I used GPAW with PBE to calculate the surface energy, minimum direct gap and ionisation energy for 11 films with (100) faces. The table gives the values I obtained.

\begin{tabular}{lrrrrr}
\hline
crystal & crystal structure & film & surface energy (J/m²) & minimum direct gap (eV) & ionisation energy (eV) \\
\hline
AlIn2SbAs2(100) & Imm2 & 4.4 Å & 0.380 & 1.296 & 5.104 \\
In3AsP2(100) & I-4m2 & 6.4 Å & 0.579 & 1.006 & 5.071 \\
TiO2(100) & I4\_1/amd & 7.6 Å & 0.506 & 2.814 & 7.187 \\
NbVO5(100) & Pmn2\_1 & 9.3 Å & 0.555 & 1.763 & 6.748 \\
ZrTiO4(100) & Pmn2\_1 & 3.9 Å & 0.377 & 4.151 & 7.549 \\
Hg5Te3Se2(100) & C2 & 20.5 Å & 0.226 & 0.223 & 5.380 \\
HfO2(100) & P4\_2/nmc & 12.6 Å & 1.271 & 3.565 & 5.468 \\
Al2GaAs3(100) & Imm2 & 4.1 Å & 0.530 & 1.923 & 5.505 \\
Zn4CdTe4S(100) & Imm2 & 6.5 Å & 0.346 & 1.810 & 5.402 \\
ZrO2(100) & I4\_1/amd & 6.0 Å & 0.897 & 3.740 & 6.489 \\
Cs2Se3(100) & Cmc2\_1 & 12.2 Å & 0.153 & 0.903 & 4.410 \\
\hline
\end{tabular}

Of all the crystals in the table, ZrTiO4(100) has the highest ionisation energy (7.549 eV) and Cs2Se3(100) the lowest (4.410 eV). In general I found that a higher ionisation energy goes together with a larger minimum direct gap, but not in every case.

An example that breaks the pattern is NbVO5(100) compared with HfO2(100). Its ionisation energy (6.748 eV) is higher than that of HfO2(100) (5.468 eV), and still its minimum direct gap (1.763 eV) is smaller than the 3.565 eV of HfO2(100). TiO2(100) is another exception: its ionisation energy is higher than that of ZrO2(100) (7.187 eV against 6.489 eV), but its minimum direct gap is smaller (2.814 eV against 3.740 eV). Hg5Te3Se2(100) and HfO2(100) have nearly the same ionisation energy (5.380 eV and 5.468 eV), but their minimum direct gaps are clearly different, at 0.223 eV and 3.565 eV. The mean ionisation energy is 6.688 eV among the 5 crystals that contain oxygen and 5.145 eV among those that do not.